Computed values of volume per atom and elastic constant C33 for crystals of three elements

Calculated values of volume per atom and elastic constant C33 are given below for 10 crystals of three elements. All were obtained with PBE+D3(BJ) using VASP.

```
crystal	volume per atom (Å³)	C33 (GPa)
Ge2CO2 (I-4m2)	12.2	40.62
Zn2BrN (P3m1)	17.7	58.53
ZrSiTe (P4/nmm)	20.7	70.68
PtPBr (P3m1)	21.0	23.56
Hf3SeS5 (R3)	22.0	43.56
Be2SbI (P3m1)	24.1	32.89
BiIO (P4/nmm)	24.3	30.64
Mg2PBr (R3m)	26.5	36.48
HgICl (P-4m2)	34.0	14.20
BiSbBr6 (R3)	34.5	16.38
```

Among the crystals listed, ZrSiTe has the highest elastic constant C33, at 70.68 GPa, and HgICl the lowest, at 14.20 GPa. The elastic constant C33 is mostly lower where the volume per atom is larger. This tendency is not followed by Mg2PBr and PtPBr. Although Mg2PBr has the larger volume per atom (26.5 Å³ against 21.0 Å³), its elastic constant C33 is higher (36.48 GPa against 23.56 GPa).